Calculated density and mean nearest-neighbour distance of crystals of space group P4/mmm that contain nitrogen

Calculated with WC in Quantum ESPRESSO 7.5, the density and mean nearest-neighbour distance of 11 crystals of space group P4/mmm that contain nitrogen are collected in the table below. Unlike the other columns, the mean atomic mass is taken from the formula rather than calculated.

```
crystal  mean atomic mass (u)  density (g/cm³)  mean nearest-neighbour distance (Å)
Y2PN                       56            5.025                               2.6341
YInN2                      58            7.048                               2.3897
GaBiN2                     77            9.340                               2.3721
LuInN2                     79           10.279                               2.3397
YScN2                      40            5.217                               2.3392
Zr4CN3                     52            7.187                               2.2855
ZrNbCN                     53            7.548                               2.2422
Nb4CN3                     53            8.256                               2.1948
ScAlN2                     25            4.162                               2.1489
Ti4CN3                     31            5.371                               2.1064
GaAlN2                     31            5.793                               2.0746
```

Mean atomic mass and mean nearest-neighbour distance tend to rise together here, with some exceptions. One exception: LuInN2 has the higher mean atomic mass (79 u against 56 u for Y2PN), yet its mean nearest-neighbour distance (2.3397 Å) is smaller than that of Y2PN (2.6341 Å). At the top of the mean nearest-neighbour distance range sits Y2PN with 2.6341 Å. At the bottom is GaAlN2 with 2.0746 Å.